Below are 7 crystals with the diamond structure. For each, the density and lattice parameter a were calculated. The calculations used PBE in the unnamed plane-wave code.

| crystal | density (g/cm³) | a (Å) |
|---|---|---|
| Be | 1.0 | 4.897 |
| Re | 13.7 | 5.651 |
| Si | 2.3 | 5.470 |
| W | 12.3 | 5.829 |
| Au | 11.2 | 6.162 |
| Sc | 2.1 | 6.499 |
| Sn | 5.3 | 6.656 |

In lattice parameter a, Sn leads the table with 6.656 Å. Be comes last with 4.897 Å. No clear trend links the density to the lattice parameter a in these crystals.